Maximum atomic spin moment and density of states near the Fermi level for a set of films that contain cobalt

I calculated the maximum atomic spin moment and density of states near the Fermi level of 7 films that contain cobalt with WC in GPAW, and the results are in the table below. I should mention that the geometries were relaxed with PBE before these calculations were done.

| crystal | crystal structure | film | max. spin moment of an atom (μB) | DOS within 0.2 eV of the Fermi level (states/eV per atom) |
|---|---|---|---|---|
| CaCo2As2(100) | I4/mmm | 6.0 Å | 0.001 | 0.83 |
| Al2CoRh(110) | P4/mmm | 6.2 Å | 0.358 | 0.59 |
| Co5Ir2(0001) | – | 14 Å, Ir at the surface | 1.707 | 1.06 |
| Co5Pd2(0001) | – | 14 Å, Pd at the surface | 1.763 | 0.96 |
| Co5Rh2(0001) | – | 14 Å, Rh at the surface | 1.794 | 1.13 |
| CoPt(101) | P4/mmm | 13.1 Å | 1.950 | 1.22 |
| Fe3Co2(001) | – | 7 Å, Co at the surface | 2.424 | 1.03 |

Fe3Co2(001) has the largest maximum atomic spin moment in the table, 2.424 μB, and CaCo2As2(100) the smallest, 0.001 μB. Crystals with a larger maximum atomic spin moment mostly have a higher density of states near the Fermi level as well. This does not hold for Fe3Co2(001) and Co5Rh2(0001). Although Fe3Co2(001) has a larger maximum atomic spin moment, 2.424 μB against 1.794 μB, its density of states near the Fermi level of 1.03 states/eV per atom is lower than the 1.13 states/eV per atom of Co5Rh2(0001).